## Mean nearest-neighbour distance, band gap, formation energy and density computed for crystals of space group P-6m2 that contain chlorine

For 9 crystals of space group P-6m2 that contain chlorine, the table reports the mean nearest-neighbour distance, band gap, formation energy and density, computed at the r2SCAN level in GPAW.

```
crystal    mean nearest-neighbour distance (Å)  band gap (eV)  formation energy (eV/atom)  density (g/cm³)
Cs2SnPCl                                3.1370           0.00                       -0.88              3.6
Cs2ZrPCl                                3.0803           0.00                       -0.99              3.4
Co4AsC2Cl                               2.0945           0.00                        0.23              7.1
Cs2TiPCl                                3.0261           0.00                       -1.00              3.4
Zn2PCl                                  2.4380           0.00                       -0.40              4.1
Ba2TlPCl2                               3.2203           0.79                       -1.60              4.6
Mg2PCl                                  2.5885           1.72                       -1.13              2.1
Sr2IBrCl2                               2.9450           3.50                       -2.37              2.8
Sr2ICl3                                 2.8784           3.50                       -2.43              2.6
```

Within the table, the density is highest for Co4AsC2Cl, at 7.1 g/cm³, and lowest for Mg2PCl, at 2.1 g/cm³. A higher density goes, for most of the crystals, with a higher formation energy. One case that departs from this is Ba2TlPCl2, whose density of 4.6 g/cm³ exceeds the 3.4 g/cm³ of Cs2ZrPCl, while its formation energy of -1.60 eV/atom is lower than the -0.99 eV/atom of Cs2ZrPCl.